## Lattice parameter a and Young's modulus of crystals of space group Pmc2_1 that contain phosphorus

Below are lattice parameter a and Young's modulus for 6 crystals of space group Pmc2_1 that contain phosphorus. The values come from MACE-MPA-0 calculations run in MACE.

| crystal | a (Å) | Young's modulus (GPa) |
|---|---|---|
| ScNbP2 | 4.13 | 148 |
| FeCo2WP2 | 3.54 | 257 |
| InBPN | 3.53 | 70 |
| AlBPN | 3.36 | 115 |
| Ta2NbP3 | 3.22 | 134 |
| MnRuP2 | 3.02 | 304 |

The lattice parameter a ranges from 3.02 Å for MnRuP2 to 4.13 Å for ScNbP2. In this table, lattice parameter a and Young's modulus show no clear relation. Compare FeCo2WP2 (lattice parameter a 3.54 Å, Young's modulus 257 GPa) with InBPN (lattice parameter a 3.53 Å, Young's modulus 70 GPa). Close in the first, clearly apart in the second.